### Density of states near the Fermi level and work function across a set of films with (010) faces

The 11 films with (010) faces in the following table are characterised by their density of states near the Fermi level and work function, each value being the result of a calculation with r2SCAN in VASP. Before these calculations were made, the structures had been relaxed with a different method, PBEsol.

```json
[
  {"crystal": "AlCuAg(010)", "crystal structure": "Imm2", "film": "4.8 Å", "DOS within 0.2 eV of the Fermi level (states/eV per atom)": 0.366, "work function (eV)": 4.220},
  {"crystal": "Ta2NbN3(010)", "crystal structure": "Imm2", "film": "9.0 Å", "DOS within 0.2 eV of the Fermi level (states/eV per atom)": 0.432, "work function (eV)": 4.546},
  {"crystal": "NiAs2(010)", "crystal structure": "Pnnm", "film": "8.6 Å", "DOS within 0.2 eV of the Fermi level (states/eV per atom)": 0.443, "work function (eV)": 5.020},
  {"crystal": "Zr4CN3(010)", "crystal structure": "C2/m", "film": "6.5 Å", "DOS within 0.2 eV of the Fermi level (states/eV per atom)": 0.452, "work function (eV)": 2.961},
  {"crystal": "TcO2(010)", "crystal structure": "P2_1/c", "film": "4.8 Å", "DOS within 0.2 eV of the Fermi level (states/eV per atom)": 0.462, "work function (eV)": 5.418},
  {"crystal": "Ca2Cu(010)", "crystal structure": "Pnma", "film": "6.2 Å", "DOS within 0.2 eV of the Fermi level (states/eV per atom)": 0.587, "work function (eV)": 3.036},
  {"crystal": "PtGe2(010)", "crystal structure": "Pnnm", "film": "9.3 Å", "DOS within 0.2 eV of the Fermi level (states/eV per atom)": 0.591, "work function (eV)": 4.768},
  {"crystal": "WP2(010)", "crystal structure": "Cmc2_1", "film": "5.6 Å", "DOS within 0.2 eV of the Fermi level (states/eV per atom)": 0.667, "work function (eV)": 5.084},
  {"crystal": "W3Mo(010)", "crystal structure": "Immm", "film": "8.9 Å", "DOS within 0.2 eV of the Fermi level (states/eV per atom)": 0.697, "work function (eV)": 4.828},
  {"crystal": "TiB(010)", "crystal structure": "Pnma", "film": "4.6 Å", "DOS within 0.2 eV of the Fermi level (states/eV per atom)": 0.832, "work function (eV)": 3.836},
  {"crystal": "VNi2(010)", "crystal structure": "Immm", "film": "3.5 Å", "DOS within 0.2 eV of the Fermi level (states/eV per atom)": 1.893, "work function (eV)": 4.597}
]
```

No clear connection between the work function and the density of states near the Fermi level can be made out in this table. A similar work function does not imply a similar density of states near the Fermi level, as Ta2NbN3(010) and VNi2(010) show: their work functions of 4.546 eV and 4.597 eV nearly coincide, while their densities of states near the Fermi level are 0.432 states/eV per atom and 1.893 states/eV per atom. The highest density of states near the Fermi level in the table belongs to VNi2(010) and the lowest to AlCuAg(010), the two values being 1.893 states/eV per atom and 0.366 states/eV per atom.